Values of maximum zone-centre phonon frequency without LO shift and minimum optical phonon frequency for 15 crystals that contain silicon follow. They were calculated with PET-OMAD-S in UPET.

```
crystal,structure,"max. phonon at Γ, no LO shift (cm⁻¹)",min. optical phonon at Γ (cm⁻¹)
ZrNbSiGe,Pmmm,349.16,-52.32
NbPtSi2,Pmmm,349.18,47.37
Pt8Si3Ge,P2/m,376.43,47.70
Zr3Ti5Si8,Pmm2,394.62,-92.30
ZrTiSi2,Pmmn,397.77,-77.65
Pd3Pt5Si8,Pm,402.24,35.99
MgSiAsP,I2_12_12_1,460.38,86.39
Si5Sn,P-3m1,469.30,38.26
Si5Ge4Sn,R3m,475.19,35.42
GaCu2Si2B,P-6m2,491.67,-241.78
Si5C3,Amm2,828.87,135.39
ZrSi2SnC2,P3m1,860.16,33.25
Si2GeSn3N8,Pm,954.02,-59.61
TiSi2GeO8,P3,1167.98,-38.10
SiO2,C222_1,1231.36,43.23
```

Here the maximum zone-centre phonon frequency without LO shift says little about the minimum optical phonon frequency. A negative phonon frequency in the table marks an imaginary mode, which means that the structure is not stable as given.